# Calculated electron affinity and minimum direct gap of films that contain gallium

Here I collect 14 films that contain gallium together with their electron affinity and minimum direct gap. All values come from my own r2SCAN+D4 calculations in the unnamed plane-wave code.

```
crystal                crystal structure                     film  electron affinity (eV)  minimum direct gap (eV)
Ga2O3(11-20)                         R-3                    7.6 Å                     5.2                      2.8
Al2Ga2SiO8(001)                     C2/m                   22.4 Å                     4.4                      2.5
AlGaAsP(010)                          Cm                   11.8 Å                     4.2                      1.9
GaIn2As3(11-20)                        –  11 Å, As at the surface                     4.2                      1.1
Ga2AgAsSe2(100)                    I-4m2                    4.0 Å                     4.1                      0.4
Ga2PN(11-20)                        P3m1                    7.0 Å                     4.1                      1.4
Ga5In10Sb4As11(11-20)                  –  11 Å, Sb at the surface                     4.0                      1.0
GaCuO2(11-20)                       R-3m                    4.5 Å                     3.8                      0.9
GaSb(11-20)                     wurtzite                   10.8 Å                     3.8                      1.3
GaAlAs2(11-20)                      P3m1                    4.0 Å                     3.6                      2.3
AgGaS2(110)                        I-42d                    4.1 Å                     3.6                      3.1
Ga4CdBi4S(010)                       R3m                    4.4 Å                     3.6                      1.5
Zn2GaNO2(100)                     Cmc2_1                    4.8 Å                     3.5                      2.1
Li3Al2GaO6(010)                     C2/m                    4.3 Å                     2.6                      3.1
```

Among the 4 crystals that contain aluminium, the minimum direct gap averages 2.5 eV. Among the others it averages 1.6 eV. If there is a connection between minimum direct gap and electron affinity in these crystals, the table does not show it clearly.